**Properties of crystals of two elements: minimum optical phonon frequency and electron mean free path at 300 K**

For 8 crystals of two elements, the minimum optical phonon frequency and electron mean free path at 300 K were computed with r2SCAN using the unnamed code, and the results are given in the table.

| crystal | structure | min. optical phonon at Γ (cm⁻¹) | electron mean free path at 300 K (nm) |
|---|---|---|---|
| TiCu2 | P6/mmm | 80.5 | 4.38 |
| TaW7 | Pm-3 | 99.1 | 7.92 |
| TaZn2 | cubic Laves | 105.3 | 8.13 |
| W2Mo3 | I4/mmm | 109.5 | 14.42 |
| Ti2Ga | P6_3/mmc | 112.4 | 1.98 |
| In2Pd | antifluorite | 128.4 | 15.96 |
| LiPt | WC type | 205.9 | 25.85 |
| TiAl3 | I4/mmm | 206.1 | 16.02 |

A longer electron mean free path at 300 K tends to go with a higher minimum optical phonon frequency, although the relation is not strict. The tendency does not hold for TaW7 and Ti2Ga: TaW7 has the longer electron mean free path at 300 K of the two, 7.92 nm against 1.98 nm, but its minimum optical phonon frequency, 99.1 cm⁻¹, is lower than that of Ti2Ga, 112.4 cm⁻¹.

With almost equal electron mean free path at 300 K values of 15.96 nm and 16.02 nm, In2Pd and TiAl3 nevertheless show distinctly different minimum optical phonon frequency values, 128.4 cm⁻¹ and 206.1 cm⁻¹. Among these crystals, LiPt shows the longest electron mean free path at 300 K (25.85 nm), while Ti2Ga shows the shortest (1.98 nm).